Values of density and band gap for 14 crystals that contain zinc are given below. They were calculated with VASP at the rev-vdW-DF2 level.

| crystal | structure | density (g/cm³) | band gap (eV) |
|---|---|---|---|
| Zn4SnTe4Se | P4mm | 6.0 | 0.0 |
| ZnSn3O4 | P4/mmm | 6.0 | 0.0 |
| LaZn3 | Cu3Au type | 6.3 | 0.0 |
| Cu2ZnSnS4 | P4mm | 4.4 | 0.0 |
| Zn2Si2Te3S3 | C2/m | 5.0 | 0.0 |
| Zn4SnTeSe4 | R3m | 5.3 | 0.5 |
| ZnO | zinc blende | 5.6 | 0.7 |
| ZnTe | R-3m | 5.7 | 0.7 |
| ZnO | rock salt | 6.8 | 0.8 |
| ZnGeO2 | C2/m | 5.9 | 0.9 |
| ZnTe | zinc blende | 5.5 | 1.0 |
| ZnSnO2 | Cm | 6.1 | 1.7 |
| ZnGa2S4 | I-4 | 3.8 | 2.3 |
| ZnPb2F6 | Immm | 7.2 | 3.9 |

For these crystals, the band gap and the density appear unrelated. The 3 crystals that contain sulfur have a mean density of 4.4 g/cm³. The others have a mean of 6.0 g/cm³.